**Shear modulus, mean nearest-neighbour distance and longitudinal speed of sound of crystals that contain rhenium**

The table lists the shear modulus, mean nearest-neighbour distance and longitudinal speed of sound of 12 crystals that contain rhenium, all calculated with MACE-MPA-0 in MACE 0.3.16.

```
crystal       structure  shear modulus (GPa)  mean nearest-neighbour distance (Å)  longitudinal speed of sound (km/s)
Re3MoO12          Im-3m                109.2                                1.891                                 7.5
ReMoB2             P2/c                150.2                                2.059                                 7.0
TiTaNb2Re4       P2_1/m                114.3                                2.695                                 5.5
TaReW              Amm2                135.1                                2.751                                 5.3
MnAl2Re3           Amm2                109.8                                2.567                                 5.3
ReW                Cmmm                114.3                                2.694                                 4.9
ReMo3Sb2S4           Pm                 50.6                                2.464                                 4.5
YRe2GeC            Cmcm                 45.5                                2.219                                 4.5
Mn3Cd2Re3Ge4       Cmmm                 56.5                                2.591                                 4.4
Re3Mo              Pmm2                 45.3                                2.768                                 4.4
ReMoSbS2             Pm                 49.2                                2.456                                 4.2
CsReS4         I4_1/amd                  4.7                                2.405                                 2.3
```

Re3MoO12 has the highest longitudinal speed of sound in the table, 7.5 km/s, while CsReS4 has the lowest, 2.3 km/s. A higher shear modulus usually comes with a higher longitudinal speed of sound here, with some exceptions. Take TaReW and Re3MoO12: the shear modulus is higher for TaReW (135.1 GPa against 109.2 GPa), but the longitudinal speed of sound is lower (5.3 km/s against 7.5 km/s). Averaged over the 3 crystals that contain sulfur, the longitudinal speed of sound is 3.7 km/s, against 5.4 km/s for the rest.